The mean nearest-neighbour distance, Poisson's ratio and transverse speed of sound of crystals that contain magnesium

Here we have 7 crystals that contain magnesium. For each one the table gives the mean nearest-neighbour distance, Poisson's ratio and transverse speed of sound. These are calculated values, from SevenNet-l3i5 runs in SevenNet. Some of these crystals exist only on paper. Calculations like these do not settle whether they can be made.

| crystal | structure | mean nearest-neighbour distance (Å) | Poisson's ratio | transverse speed of sound (km/s) |
|---|---|---|---|---|
| MgO | P6_3mc | 1.9965 | 0.3209 | 4.153 |
| MgSc2O4 | R3m | 2.0347 | 0.3222 | 4.121 |
| MgCdGeSnO6 | R3 | 2.0000 | 0.3060 | 3.156 |
| MgZn5O6 | P31m | 1.9982 | 0.3576 | 2.832 |
| Mg2Se3C2O3 | C2 | 1.6127 | 0.3579 | 1.685 |
| Mg2Zn2AgAu | P-6m2 | 2.7369 | 0.4244 | 1.177 |
| Mg3PbTe2Se2 | Pm | 2.7205 | 0.4111 | 1.164 |

A rough rule holds in this set. A higher transverse speed of sound tends to come with a lower Poisson's ratio. Treat it as a tendency only. The trend does not hold for every pair. Compare MgO with MgCdGeSnO6. The transverse speed of sound of MgO is 4.153 km/s, that of MgCdGeSnO6 is 3.156 km/s. But the Poisson's ratio of MgO is higher, at 0.3209 against 0.3060. In this set, MgO has the highest transverse speed of sound: 4.153 km/s. Mg3PbTe2Se2 lies at the other end, with 1.164 km/s.